### Films that contain nickel: surface energy, density of states near the Fermi level, work function and mean nearest-neighbour distance

Below are 10 films that contain nickel. For each, the table gives surface energy, density of states near the Fermi level, work function and mean nearest-neighbour distance as calculated with LDA in CP2K 2026.2.

```
crystal       crystal structure    film  surface energy (J/m²)  DOS within 0.2 eV of the Fermi level (states/eV per atom)  work function (eV)  mean nearest-neighbour distance (Å)
NiB(001)                   Cmcm  10.4 Å                    3.1                                                        0.3                5.43                               1.9057
NiS(11-20)                  R3m  18.8 Å                    1.0                                                        0.4                5.22                               2.1742
CoNiSi4(101)             P4/mmm  12.3 Å                    1.7                                                        0.3                5.02                               2.2689
NiSi(001)                 P2_13  11.2 Å                    1.1                                                        0.3                4.85                               2.2812
TlNi2S2(101)             I4/mmm   3.6 Å                    0.6                                                        0.6                4.74                               2.2890
TiNiSi2(100)               Pmmn   7.7 Å                    1.6                                                        0.5                4.78                               2.3025
NiGe(100)                  Pnma  10.6 Å                    2.3                                                        0.4                4.62                               2.3093
LaNi2P2(100)             I4/mmm   6.0 Å                    1.7                                                        0.8                4.02                               2.3292
NiSb2(010)                 Pnnm  15.9 Å                    1.1                                                        0.5                4.63                               2.4803
MgNi(110)             CsCl type  12.8 Å                    1.3                                                        0.5                3.82                               2.5295
```

For work function, the top value is 5.43 eV, for NiB(001). The bottom value is 3.82 eV, for MgNi(110). A larger mean nearest-neighbour distance mostly goes with a smaller work function in this table. An example that breaks the trend is TiNiSi2(100), whose mean nearest-neighbour distance of 2.3025 Å is larger than the 2.2890 Å of TlNi2S2(101), but whose work function of 4.78 eV is larger than the 4.74 eV of TlNi2S2(101).